The table contains 11 antimony vacancies together with their defect formation energy and maximum gap near the Fermi level, which were calculated with r2SCAN in VASP 6.6.1.

```
crystal,crystal structure,defect,defect formation energy (eV),max. gap near the Fermi level (eV)
InB4Sb4P,I-4,"Sb vacancy, cell of 29 atoms",1.6,0.43
Tl3SbS3,R3m,"Sb vacancy, cell of 27 atoms",3.6,0.44
Na3Sb,P6_3/mmc,"Sb vacancy, cell of 23 atoms",1.1,0.49
Al2Ga3Sb4As,Imm2,"Sb vacancy (site 1 of 4), cell of 49 atoms",3.4,0.65
GeSb2Te4,–,"Sb vacancy (site 1 of 2), sheet, cell of 27 atoms",0.9,0.69
BiSb3Te2Se4,–,"Sb vacancy (site 3 of 3), sheet, cell of 19 atoms",2.1,0.70
PbSb2S3O3,Cm,"Sb vacancy, cell of 26 atoms",4.5,0.72
Al3Sb2As,Imm2,"Sb vacancy, cell of 29 atoms",3.9,0.74
Bi2Sb4Te9,–,"Sb vacancy (site 1 of 4), sheet, cell of 29 atoms",2.1,0.86
BiSbTe3,–,"Sb vacancy, sheet, cell of 19 atoms",1.6,1.10
BiSbSe3,–,"Sb vacancy, sheet, cell of 34 atoms",2.2,1.14
```

Within this set of crystals, defect formation energy and maximum gap near the Fermi level showed no clear connection. Splitting the table into the 4 crystals that contain bismuth and the rest gave a mean maximum gap near the Fermi level of 0.95 eV for the first group and 0.59 eV for the second.

Only neutral defects were considered, with energies given relative to exchanging atoms with the pure elements.